Below are the bulk modulus, formation energy, minimum optical phonon frequency and Young's modulus of 6 crystals of space group Pmm2. They were calculated, not measured. The method was LDA, and the program was VASP.

| crystal | bulk modulus (GPa) | formation energy (eV/atom) | min. optical phonon at Γ (cm⁻¹) | Young's modulus (GPa) |
|---|---|---|---|---|
| SiGeSn2 | 60.0 | 0.11 | 52.12 | 84.75 |
| BaSrZrTiO6 | 162.8 | -3.61 | 58.99 | 228.80 |
| AlGa3SbP3 | 79.1 | -0.31 | 60.70 | 114.88 |
| WMoN2 | 405.7 | -0.65 | 118.14 | 461.91 |
| HfMoSi2 | 175.0 | -0.40 | 145.39 | 198.19 |
| ZrMoSi2 | 165.0 | -0.41 | 165.18 | 173.77 |

Sorted by formation energy, the table starts with BaSrZrTiO6 at -3.61 eV/atom. It ends with SiGeSn2 at 0.11 eV/atom. In most pairs of crystals, the one with the higher Young's modulus has the lower formation energy. An exception appears with WMoN2 and BaSrZrTiO6. With 461.91 GPa, WMoN2 has the higher Young's modulus, while BaSrZrTiO6 has 228.80 GPa. The formation energy of WMoN2, -0.65 eV/atom, is higher than the -3.61 eV/atom of BaSrZrTiO6. The 3 crystals that contain silicon have a mean formation energy of -0.23 eV/atom. The others have a mean of -1.52 eV/atom.